Table of density of states near the Fermi level and maximum zone-centre phonon frequency without LO shift for crystals of two elements

Listed below are 16 crystals of two elements with their density of states near the Fermi level and maximum zone-centre phonon frequency without LO shift. All values were calculated with vdW-DF-cx in SIESTA 5.4.2.

| crystal | structure | DOS within 0.2 eV of the Fermi level (states/eV per atom) | max. phonon at Γ, no LO shift (cm⁻¹) |
|---|---|---|---|
| Zn2Au | I4/mmm | 0.2 | 227.9 |
| Ca2N | R-3m | 0.3 | 412.8 |
| AlIr | CsCl type | 0.3 | 299.3 |
| GaAg | CsCl type | 0.4 | 116.1 |
| Ca2O | R-3m | 0.4 | 284.5 |
| PdAs2 | I4/mmm | 0.4 | 178.1 |
| IrO2 | rutile | 0.5 | 763.4 |
| LaIn3 | Cu3Au type | 0.5 | 138.4 |
| In2O | Pn-3m | 0.6 | 295.6 |
| SnTe2 | CdI2 type | 0.6 | 145.9 |
| CoMo2 | Fmmm | 0.6 | 267.4 |
| Ca2P | R-3m | 0.6 | 256.8 |
| GaRu | CsCl type | 0.9 | 226.4 |
| SrLi2 | cubic Laves | 1.0 | 277.2 |
| HfCd2 | cubic Laves | 1.2 | 284.3 |
| ZrTa2 | cubic Laves | 1.9 | 226.4 |

In this table, the density of states near the Fermi level does not follow the maximum zone-centre phonon frequency without LO shift in any clear way. Of all crystals listed, IrO2 has the highest maximum zone-centre phonon frequency without LO shift, at 763.4 cm⁻¹, and GaAg the lowest, at 116.1 cm⁻¹. Zn2Au and GaRu have nearly the same maximum zone-centre phonon frequency without LO shift (227.9 cm⁻¹ and 226.4 cm⁻¹), but clearly different densities of states near the Fermi level: 0.2 states/eV per atom and 0.9 states/eV per atom.